Calculated work function and density of states near the Fermi level of films with (100) faces that contain oxygen

Listed are 16 films with (100) faces that contain oxygen with their work function and density of states near the Fermi level, as calculated by PBE in VASP 6.6.1. Structures relaxed previously with PBEsol were used for these calculations.

```
crystal          crystal structure                     film  work function (eV)  DOS within 0.2 eV of the Fermi level (states/eV per atom)
Ca5B2C3O5(100)                   –    9 Å, B at the surface                 2.6                                                      0.474
TiWO4(100)                    Cmmm                   13.3 Å                 4.8                                                      0.497
Sb2PClO(100)                P4/nmm                    5.8 Å                 4.3                                                      0.188
IrO2(100)                   rutile                    6.7 Å                 6.2                                                      0.784
Ge5Te2O8(100)                    –  11 Å, Te at the surface                 5.4                                                      0.216
CaCO(100)                        –    9 Å, C at the surface                 2.6                                                      0.550
CrO2(100)                        –    9 Å, O at the surface                 6.0                                                      0.367
WSiO4(100)                    Cmmm                   12.7 Å                 5.3                                                      0.124
Ca5Ge2C3O5(100)                  –   9 Å, Ge at the surface                 4.0                                                      0.476
TaWO4(100)                    Cmmm                   14.0 Å                 4.4                                                      0.463
VO2(100)                         –   11 Å, O at the surface                 5.7                                                      0.442
TiNbO4(100)                  I-4m2                    7.8 Å                 3.8                                                      0.188
V5Se2O8(100)                     –  11 Å, Se at the surface                 5.1                                                      0.456
RhO2(100)                   rutile                    6.7 Å                 6.3                                                      0.941
Ca5Si2C3O5(100)                  –   9 Å, Si at the surface                 4.1                                                      0.550
Cr2SO3(100)                      –    9 Å, S at the surface                 5.7                                                      0.353
```

A clear connection between the density of states near the Fermi level and the work function is not apparent in these data.